## Volume per atom, minimum optical phonon frequency and maximum zone-centre phonon frequency without LO shift in crystals that contain indium, calculated values

The volume per atom, minimum optical phonon frequency and maximum zone-centre phonon frequency without LO shift of 11 crystals that contain indium are given below. Each value is a calculated result. The calculations used PBEsol in the unnamed plane-wave code.

| crystal | volume per atom (Å³) | min. optical phonon at Γ (cm⁻¹) | max. phonon at Γ, no LO shift (cm⁻¹) |
|---|---|---|---|
| AlIn2Sb3 (P3m1) | 32.718 | 30.08 | 305.9 |
| In2BSb3 (Imm2) | 28.049 | 32.42 | 534.5 |
| In5CuSe8 (F-43m) | 25.071 | 32.89 | 212.6 |
| In2CuPSe2 (I-4m2) | 24.529 | 48.77 | 310.1 |
| AlIn3P4 (Cm) | 24.036 | 52.33 | 394.0 |
| Al2In3SbP4 (Cm) | 24.904 | 55.46 | 420.6 |
| ZnIn2Se4 (I-4) | 26.458 | 64.85 | 215.7 |
| InCuAu2 (I4/mmm) | 16.584 | 66.73 | 163.2 |
| Sc3AlInN5 (R3m) | 10.870 | 101.74 | 679.6 |
| Sc3In2N5 (Immm) | 11.718 | 111.80 | 602.6 |
| InCuAgPd (F-43m) | 15.669 | 119.82 | 176.3 |

Crystals with a higher minimum optical phonon frequency mostly have a smaller volume per atom. This is a tendency, not a strict rule. ZnIn2Se4 and In2CuPSe2 go against this tendency. ZnIn2Se4 has the higher minimum optical phonon frequency, 64.85 cm⁻¹ against 48.77 cm⁻¹. Yet its volume per atom is larger, 26.458 Å³ against 24.529 Å³. AlIn2Sb3 has the largest volume per atom in the table, at 32.718 Å³. Sc3AlInN5 has the smallest, at 10.870 Å³. Split the table by whether the crystals contain antimony. The 3 that do have a mean volume per atom of 28.557 Å³. The rest have 19.367 Å³. Not all of these crystals are known to be makeable. Calculations like these cannot decide that. Some exist only on paper.